We begin with a table of 13 crystals of space group Imm2, giving the transverse speed of sound, Young's modulus and formation energy of each as calculated with PET-OMAD-S in the program UPET 0.3.1.

| crystal | transverse speed of sound (km/s) | Young's modulus (GPa) | formation energy (eV/atom) |
|---|---|---|---|
| Mg3Se2S | 2.10 | 35.69 | -1.28 |
| MgZnHgTe3 | 1.54 | 37.17 | -0.44 |
| Mg3SeS2 | 2.47 | 42.00 | -1.35 |
| Al2In3Sb3N2 | 1.71 | 47.10 | -0.01 |
| SiGe2Sn3 | 2.02 | 56.72 | 0.09 |
| Si3Ge5Pb2 | 2.23 | 73.69 | 0.16 |
| Si3GeSn2 | 2.67 | 80.46 | 0.11 |
| Cu4Au3 | 1.58 | 100.31 | -0.02 |
| Si4Ge4SnC | 3.19 | 115.38 | 0.22 |
| Zr8Te3SeN8 | 3.18 | 177.01 | -1.62 |
| Hf4NbC3N2 | 3.68 | 411.86 | -1.36 |
| Ta2NbN3 | 3.91 | 489.42 | -1.36 |
| TaVN2 | 4.42 | 541.98 | -1.35 |

The Young's modulus and the transverse speed of sound broadly rise together: the crystals with a higher Young's modulus are, for the most part, those with a higher transverse speed of sound. Compare Cu4Au3 with Mg3SeS2: Cu4Au3 has the higher Young's modulus, 100.31 GPa as against 42.00 GPa, and yet its transverse speed of sound (1.58 km/s) is lower than that of Mg3SeS2 (2.47 km/s). Of all the crystals listed, TaVN2 has the highest transverse speed of sound (4.42 km/s) and MgZnHgTe3 the lowest (1.54 km/s). Of the crystals listed, 5 contain nitrogen. Their mean transverse speed of sound is 3.38 km/s, against 2.23 km/s for the others.